**Comparing substitution energy, change in volume per atom and distance to the site's neighbours among nitrogen-doped crystals**

The table below lists the calculated substitution energy, change in volume per atom and distance to the site's neighbours of 8 nitrogen-doped crystals, obtained with SevenNet-0 in SevenNet.

```json
[
  {"crystal": "YTaO4", "crystal structure": "P2/c", "defect": "N-doped, cell of 24 atoms", "substitution energy (eV)": 4.9, "change in volume (%)": 1.1, "mean distance to neighbours (Å)": 1.9855},
  {"crystal": "Ca6PtO8", "crystal structure": "Fm-3m", "defect": "N-doped, cell of 60 atoms", "substitution energy (eV)": 4.9, "change in volume (%)": 0.5, "mean distance to neighbours (Å)": 2.3604},
  {"crystal": "AlHO2", "crystal structure": "Pa-3", "defect": "N-doped, cell of 32 atoms", "substitution energy (eV)": 4.9, "change in volume (%)": 0.5, "mean distance to neighbours (Å)": 1.0485},
  {"crystal": "Be3CuO4", "crystal structure": "Amm2", "defect": "N-doped, cell of 32 atoms", "substitution energy (eV)": 4.8, "change in volume (%)": 0.4, "mean distance to neighbours (Å)": 1.7242},
  {"crystal": "Y2Ti2O7", "crystal structure": "Fd-3m", "defect": "N-doped, cell of 44 atoms", "substitution energy (eV)": 4.4, "change in volume (%)": 0.4, "mean distance to neighbours (Å)": 1.8937},
  {"crystal": "ZrP2O7", "crystal structure": "Pa-3", "defect": "N-doped, cell of 40 atoms", "substitution energy (eV)": 4.3, "change in volume (%)": 0.3, "mean distance to neighbours (Å)": 1.6032},
  {"crystal": "CaCuO2", "crystal structure": "P4/mmm", "defect": "N-doped, cell of 32 atoms", "substitution energy (eV)": 3.8, "change in volume (%)": 0.2, "mean distance to neighbours (Å)": 1.8500},
  {"crystal": "GeC", "crystal structure": "zinc blende", "defect": "N-doped, cell of 32 atoms", "substitution energy (eV)": -1.0, "change in volume (%)": -0.3, "mean distance to neighbours (Å)": 2.0191}
]
```

There is a general trend for the change in volume per atom to be larger where the substitution energy is higher. The defects are neutral, and their energies refer to atoms exchanged with the pure elements.